Table of band gap, density and mean nearest-neighbour distance for crystals that contain lithium

VASP 6.6.1 was used to calculate the band gap, density and mean nearest-neighbour distance of 14 crystals that contain lithium with r2SCAN, and the results were entered in the table. Unlike the other columns, the mean atomic mass was derived from the formula rather than calculated.

```
crystal     structure  band gap (eV)  density (g/cm³)  mean nearest-neighbour distance (Å)  mean atomic mass (u)
LiTaO3           C2/m           4.68              6.6                               1.9856                    47
Li3VO4          I-42m           4.43              2.7                               1.8106                    17
NaLiGe4N6          Cm           2.98              4.7                               1.8940                    34
Li6I3N          P-3m1           2.51              3.6                               2.4785                    44
LiScS2           P3m1           2.26              2.5                               2.4459                    29
LiLaNb2O7       I-4m2           2.05              5.0                               2.0111                    40
Li8Te3O         Pm-3m           1.96              3.4                               2.4222                    38
CaLiN            Pnma           1.90              2.4                               2.1913                    20
NaLiNb2Se6       Amm2           0.96              3.3                               2.4708                    69
LiMg2Ag3        P-3m1           0.00              6.1                               2.7954                    63
LiAg         I4_1/amd           0.00              5.9                               2.8098                    57
LiBiS2         P4/mmm           0.00              5.4                               2.7125                    70
Li2O3           Pn-3m           0.00              2.4                               1.9145                    12
LiGaPdH6        P-31c           0.00              4.2                               1.7795                    21
```

- The mean nearest-neighbour distance ranged from 1.7795 Å for LiGaPdH6 to 2.8098 Å for LiAg.
- The crystals with the larger mean nearest-neighbour distance generally also had the higher mean atomic mass.
- Compared with LiTaO3, LiScS2 had a larger mean nearest-neighbour distance, 2.4459 Å against 1.9856 Å, but a lower mean atomic mass, 29 u against 47 u, contrary to the tendency.
- The mean nearest-neighbour distance was almost equal for LiScS2 (2.4459 Å) and NaLiNb2Se6 (2.4708 Å), whereas the mean atomic mass was distinctly different (29 u and 69 u).

The calculations did not settle whether each of these crystals can be made. Some of them exist only on paper.